Using CHGNet 0.3.0 in the chgnet package, we calculated the density and lattice parameter a of 9 crystals of space group P3m1 that contain nitrogen, and the results are listed below. The column for mean atomic mass is taken from the formula of each crystal, not from the calculations.

\begin{tabular}{lrrr}
\hline
crystal & mean atomic mass (u) & density (g/cm³) & a (Å) \\
\hline
NbCrW2N4 & 71.08 & 11.7 & 2.88 \\
Ti2TaWN4 & 64.57 & 10.5 & 2.91 \\
Ta2V2CrN5 & 58.58 & 10.2 & 2.85 \\
ZrWMo4N6 & 61.91 & 9.7 & 2.93 \\
TaVN2 & 64.98 & 9.0 & 3.03 \\
AlIn4BN6 & 48.43 & 6.0 & 3.41 \\
AlGaIn2N4 & 47.80 & 5.9 & 3.36 \\
Ga3As2N & 62.17 & 5.3 & 3.71 \\
YAl7N8 & 24.36 & 3.5 & 3.21 \\
\hline
\end{tabular}

On the whole, lattice parameter a and density pull in opposite directions here: where the lattice parameter a is larger, the density is usually lower. Exceptions exist. Take AlIn4BN6: its lattice parameter a, 3.41 Å, is larger than that of YAl7N8, 3.21 Å. Yet its density, 6.0 g/cm³, is higher than that of YAl7N8, 3.5 g/cm³. The table spans lattice parameter a values from 2.85 Å for Ta2V2CrN5 up to 3.71 Å for Ga3As2N. The 3 crystals that contain tungsten have a mean lattice parameter a of 2.91 Å. The rest average 3.26 Å.